# Summary of longitudinal speed of sound, Poisson's ratio and lattice parameter a for crystals with the cubic Laves structure

Calculations with r2SCAN in the unnamed plane-wave code gave the longitudinal speed of sound, Poisson's ratio and lattice parameter a listed here for 17 crystals with the cubic Laves structure.

| crystal | longitudinal speed of sound (km/s) | Poisson's ratio | a (Å) |
|---|---|---|---|
| ZrCo2 | 6.2 | 0.30 | 6.84 |
| HfNi2 | 5.1 | 0.29 | 6.86 |
| LuNi2 | 4.4 | 0.32 | 7.00 |
| NbZn2 | 5.8 | 0.24 | 7.07 |
| TiZn2 | 5.8 | 0.23 | 7.08 |
| ThNi2 | 4.1 | 0.36 | 7.28 |
| ScIr2 | 5.1 | 0.30 | 7.36 |
| NaPt2 | 4.3 | 0.27 | 7.51 |
| YZn2 | 4.6 | 0.26 | 7.67 |
| ThIr2 | 4.2 | 0.33 | 7.67 |
| ThOs2 | 3.8 | 0.44 | 7.69 |
| ThPt2 | 4.0 | 0.33 | 7.80 |
| CaAl2 | 7.1 | 0.19 | 7.98 |
| SrAl2 | 5.6 | 0.19 | 8.26 |
| BaAl2 | 4.6 | 0.20 | 8.51 |
| ThMg2 | 3.6 | 0.33 | 8.55 |
| LaMg2 | 4.2 | 0.26 | 8.79 |

- A higher Poisson's ratio tended to go with a lower longitudinal speed of sound.
- This did not hold for ZrCo2 and BaAl2. ZrCo2 had a higher Poisson's ratio (0.30, against 0.20 for BaAl2), and yet its longitudinal speed of sound was higher: 6.2 km/s against 4.6 km/s.
- For the crystals that contain aluminium, 3 in all, the mean Poisson's ratio came to 0.19. The others averaged 0.30.